### Formation energy and volume per atom of crystals that contain tellurium

Here we consider 9 crystals that contain tellurium and report their formation energy and volume per atom, which were calculated at the PBEsol level with GPAW. The mean atomic mass listed in the table follows from the formula alone and was not computed.

| crystal | structure | formation energy (eV/atom) | mean atomic mass (u) | volume per atom (Å³) |
|---|---|---|---|---|
| ScPbBiTe4 | I-4m2 | -0.463 | 139 | 33.367 |
| Zn4HgTe5 | I-4 | -0.354 | 110 | 28.968 |
| Li2WSnTe6 | R3 | -0.185 | 108 | 28.937 |
| Zn2AlCuTe4 | Ama2 | -0.337 | 91 | 27.352 |
| Zn3Te2Se | C222_1 | -0.479 | 88 | 25.827 |
| NbWTe4 | Pmn2_1 | -0.298 | 131 | 24.985 |
| Fe2TeSe | C222 | 0.146 | 80 | 21.686 |
| LiYTeO | P3m1 | -1.859 | 60 | 20.762 |
| KNa3Te2O6 | P-3 | -1.501 | 38 | 16.055 |

- At one end of the range stands ScPbBiTe4, with a volume per atom of 33.367 Å³, and at the other KNa3Te2O6, with 16.055 Å³.
- On the whole, the volume per atom is larger where the mean atomic mass is higher, although the trend is not strict.
- Not every pair follows this pattern. Although NbWTe4 has a higher mean atomic mass than Li2WSnTe6, 131 u versus 108 u, its volume per atom of 24.985 Å³ is smaller than that of Li2WSnTe6, which is 28.937 Å³.

It should be kept in mind that such calculations say nothing about whether every one of these crystals can be synthesised. Some are known only on paper.